# Computed maximum gap near the Fermi level, change in volume per atom and distance to the site's neighbours for a set of point defects in crystals that contain aluminium

This table summarises the maximum gap near the Fermi level, change in volume per atom and distance to the site's neighbours of 10 point defects in crystals that contain aluminium. Each value comes from a PBEsol calculation run in VASP.

```
crystal    crystal structure                                                               defect  max. gap near the Fermi level (eV)  change in volume (%)  mean distance to neighbours (Å)
GaAl3N4                   Pm                                                             8.33% Sc                                3.49                 2.008                             2.05
AlGaO3                  C2/m                                           Zn-doped, cell of 30 atoms                                3.31                 0.807                             2.07
AlB2N3                 I-4m2                                           Cd-doped, cell of 30 atoms                                2.81                 2.912                             2.05
Al2Ga3N5                  Cm                                                                10% O                                2.10                 1.396                             2.00
AlCuO2                  R-3m                                           Li-doped, cell of 28 atoms                                2.10                 0.113                             1.85
Al2PN                     Cm                                                             5.56% Zn                                1.75                -0.048                             1.99
Al2AsP                   R3m                                           Sn-doped, cell of 28 atoms                                1.29                 1.572                             2.59
ScAlInN3                P3m1                                           Hg-doped, cell of 36 atoms                                0.65                 0.479                             2.23
GaAlP2                   R3m  C-doped, +4.5% biaxial strain in the (0001) plane, cell of 28 atoms                                0.46                -2.091                             2.06
AlGaInAs3               Pmm2                                           Cd-doped, cell of 24 atoms                                0.22                -0.347                             2.60
```

On the whole, the change in volume per atom tends to rise with the maximum gap near the Fermi level. For Li-doped AlCuO2 and Sn-doped Al2AsP the pattern is reversed: Li-doped AlCuO2 has the larger maximum gap near the Fermi level (2.10 eV vs 1.29 eV) but the smaller change in volume per atom (0.113 % vs 1.572 %). Of the crystals listed, Cd-doped AlB2N3 has the largest change in volume per atom (2.912 %) and C-doped GaAlP2 the smallest (-2.091 %).